## Computed mean nearest-neighbour distance, density and formation energy of crystals of four elements

This table lists mean nearest-neighbour distance, density and formation energy for 14 crystals of four elements. All values were calculated with SevenNet-0+D3(BJ) in SevenNet.

| crystal | mean nearest-neighbour distance (Å) | density (g/cm³) | formation energy (eV/atom) |
|---|---|---|---|
| TiSnPb2O6 (P4/mmm) | 2.150 | 8.60 | -1.9413 |
| BaTaNO2 (P4mm) | 2.148 | 8.57 | -2.4495 |
| La4GaCuO8 (C2/m) | 2.117 | 6.97 | -2.8421 |
| SrZr2PbO6 (Amm2) | 2.143 | 6.45 | -2.9089 |
| Sr2ZrHfO6 (Amm2) | 2.184 | 6.28 | -3.3961 |
| Ba2ZrTiO6 (Fm-3m) | 2.190 | 6.07 | -3.2906 |
| Ba3ZrTi2O9 (P-3m1) | 2.175 | 6.06 | -3.2641 |
| MgCdGe2O6 (R3) | 1.936 | 5.89 | -1.8957 |
| CsRbBi2F8 (P2/m) | 2.416 | 5.71 | -2.5997 |
| GaInTeSe (P-6m2) | 2.636 | 5.51 | -0.3645 |
| Y2InCu3O6 (C2/m) | 1.935 | 5.38 | -1.9710 |
| KLaZr2O6 (Amm2) | 2.200 | 5.23 | -3.2467 |
| Sr2ZrTiO6 (Pmm2) | 2.090 | 5.04 | -3.2734 |
| TaNb3As4O20 (Pm) | 1.758 | 3.94 | -1.9132 |

The formation energy ranges from -3.3961 eV/atom for Sr2ZrHfO6 to -0.3645 eV/atom for GaInTeSe. The mean nearest-neighbour distance does not follow the formation energy in any clear way here. The 6 crystals that contain zirconium have a mean formation energy of -3.2300 eV/atom. The others have a mean of -1.9971 eV/atom.